**A table of crystals that contain silver with their density of states near the Fermi level, volume per atom and density**

The table below lists the density of states near the Fermi level, volume per atom and density of 17 crystals that contain silver, as calculated with vdW-DF-cx in SIESTA.

```json
[
  {"crystal": "LuAg", "structure": "CsCl type", "DOS within 0.2 eV of the Fermi level (states/eV per atom)": 0.53, "volume per atom (Å³)": 21.55, "density (g/cm³)": 10.898},
  {"crystal": "CdAg5Sn2", "structure": "Pmm2", "DOS within 0.2 eV of the Fermi level (states/eV per atom)": 0.25, "volume per atom (Å³)": 18.98, "density (g/cm³)": 9.725},
  {"crystal": "Rb2AgPdF6", "structure": "Fm-3m", "DOS within 0.2 eV of the Fermi level (states/eV per atom)": 0.38, "volume per atom (Å³)": 16.23, "density (g/cm³)": 5.108},
  {"crystal": "InAg3", "structure": "Cu3Au type", "DOS within 0.2 eV of the Fermi level (states/eV per atom)": 0.29, "volume per atom (Å³)": 18.17, "density (g/cm³)": 10.018},
  {"crystal": "Ag2SnPbS5", "structure": "P3m1", "DOS within 0.2 eV of the Fermi level (states/eV per atom)": 0.58, "volume per atom (Å³)": 20.85, "density (g/cm³)": 6.213},
  {"crystal": "Ag2AuSn", "structure": "P3m1", "DOS within 0.2 eV of the Fermi level (states/eV per atom)": 0.29, "volume per atom (Å³)": 19.28, "density (g/cm³)": 11.443},
  {"crystal": "AgAuSn2", "structure": "P-3m1", "DOS within 0.2 eV of the Fermi level (states/eV per atom)": 0.37, "volume per atom (Å³)": 23.18, "density (g/cm³)": 9.710},
  {"crystal": "Ni3Ag3Sn2", "structure": "P4mm", "DOS within 0.2 eV of the Fermi level (states/eV per atom)": 0.61, "volume per atom (Å³)": 15.69, "density (g/cm³)": 9.754},
  {"crystal": "CuAg", "structure": "CsCl type", "DOS within 0.2 eV of the Fermi level (states/eV per atom)": 0.30, "volume per atom (Å³)": 14.29, "density (g/cm³)": 9.958},
  {"crystal": "Ag3SF2", "structure": "Immm", "DOS within 0.2 eV of the Fermi level (states/eV per atom)": 0.33, "volume per atom (Å³)": 15.76, "density (g/cm³)": 6.915},
  {"crystal": "ZnAg", "structure": "R-3m", "DOS within 0.2 eV of the Fermi level (states/eV per atom)": 0.28, "volume per atom (Å³)": 15.61, "density (g/cm³)": 9.214},
  {"crystal": "Cu2AgAu", "structure": "P3m1", "DOS within 0.2 eV of the Fermi level (states/eV per atom)": 0.29, "volume per atom (Å³)": 14.68, "density (g/cm³)": 12.218},
  {"crystal": "GaAgTe2", "structure": "I4/mcm", "DOS within 0.2 eV of the Fermi level (states/eV per atom)": 0.20, "volume per atom (Å³)": 25.25, "density (g/cm³)": 7.116},
  {"crystal": "Na2AgPdF6", "structure": "Fm-3m", "DOS within 0.2 eV of the Fermi level (states/eV per atom)": 0.37, "volume per atom (Å³)": 15.53, "density (g/cm³)": 4.003},
  {"crystal": "Ni2AgSn", "structure": "Heusler", "DOS within 0.2 eV of the Fermi level (states/eV per atom)": 0.59, "volume per atom (Å³)": 14.52, "density (g/cm³)": 9.834},
  {"crystal": "AgPt", "structure": "P4/nmm", "DOS within 0.2 eV of the Fermi level (states/eV per atom)": 0.87, "volume per atom (Å³)": 15.94, "density (g/cm³)": 15.775},
  {"crystal": "Cu2AgSb", "structure": "P-6m2", "DOS within 0.2 eV of the Fermi level (states/eV per atom)": 0.45, "volume per atom (Å³)": 17.94, "density (g/cm³)": 8.253}
]
```

No consistent connection between the volume per atom and the density of states near the Fermi level can be discerned in these data. The volume per atom hardly distinguishes Cu2AgAu (14.68 Å³) from Ni2AgSn (14.52 Å³). The density of states near the Fermi level, however, does: 0.29 states/eV per atom for Cu2AgAu, 0.59 states/eV per atom for Ni2AgSn. The highest density of states near the Fermi level in the table belongs to AgPt (0.87 states/eV per atom), the lowest to GaAgTe2 (0.20 states/eV per atom).